The lattice parameter a, longitudinal speed of sound and transverse speed of sound of crystals with the rock-salt structure

Listed here are 16 crystals with the rock-salt structure with their lattice parameter a, longitudinal speed of sound and transverse speed of sound, all calculated with PET-OMAD-S using UPET.

| crystal | a (Å) | longitudinal speed of sound (km/s) | transverse speed of sound (km/s) |
|---|---|---|---|
| KBr | 6.5490 | 3.0 | 1.67 |
| PbS | 5.9051 | 3.4 | 1.81 |
| RbH | 5.9333 | 3.2 | 1.81 |
| SnSe | 5.9464 | 3.7 | 1.90 |
| InAs | 5.6561 | 3.9 | 1.94 |
| RbF | 5.6122 | 3.5 | 1.95 |
| HfAs | 5.3581 | 4.3 | 2.22 |
| SiSn | 5.5746 | 4.4 | 2.25 |
| ZnSe | 5.2711 | 4.4 | 2.38 |
| CaTe | 6.2916 | 4.1 | 2.39 |
| GaP | 5.0889 | 5.0 | 2.46 |
| InP | 5.4615 | 4.7 | 2.52 |
| MgSe | 5.4465 | 5.3 | 3.16 |
| TiB | 4.4896 | 7.7 | 3.90 |
| TiP | 4.9290 | 7.5 | 4.15 |
| GeC | 4.3390 | 7.3 | 4.54 |

The longitudinal speeds of sound and transverse speeds of sound broadly rise together: crystals with a higher longitudinal speed of sound mostly show a higher transverse speed of sound. The tendency does not hold for SiSn and CaTe. Here the crystal with the higher longitudinal speed of sound, SiSn (4.4 km/s against 4.1 km/s), has the lower transverse speed of sound (2.25 km/s against 2.39 km/s). TiB and GeC likewise break the trend. The longitudinal speed of sound of TiB is higher, at 7.7 km/s compared with 7.3 km/s, whereas its transverse speed of sound is lower: 3.90 km/s against 4.54 km/s for GeC. The highest transverse speed of sound in the table belongs to GeC, at 4.54 km/s, and the lowest to KBr, at 1.67 km/s.